### Calculated values of band gap, mean nearest-neighbour distance and effective electron mass for sheets that contain oxygen

The following table reports calculated band gap, mean nearest-neighbour distance and effective electron mass for 10 sheets that contain oxygen, obtained with r2SCAN in VASP 6.6.1.

| crystal | band gap (eV) | mean nearest-neighbour distance (Å) | electron mass (mₑ) |
|---|---|---|---|
| SbAsO4 | 4.3 | 1.7451 | 0.7 |
| Sb2AsPO8 | 4.2 | 1.6762 | 1.0 |
| ZrMo2O8 | 3.7 | 1.7833 | 0.7 |
| SnO2 | 3.4 | 2.0960 | 0.3 |
| ZnMoTeO6 | 3.4 | 1.8511 | 1.0 |
| ZnSn3O4 | 2.9 | 2.0857 | 0.8 |
| SrO | 2.4 | 2.4712 | 0.9 |
| PtO2 | 2.0 | 2.0362 | 1.4 |
| CdSn3O4 | 1.7 | 2.1637 | 2.5 |
| CuMoTeO6 | 0.7 | 1.8493 | 2.6 |

The band gap and the effective electron mass are inversely correlated: where the band gap is larger, the effective electron mass is usually smaller. Comparing Sb2AsPO8 and SnO2 shows a deviation from this behaviour, since Sb2AsPO8 combines a larger band gap (4.2 eV against 3.4 eV) with an effective electron mass that is larger (1.0 mₑ against 0.3 mₑ). Values of the effective electron mass span the interval between 0.3 mₑ, found for SnO2, and 2.6 mₑ, found for CuMoTeO6.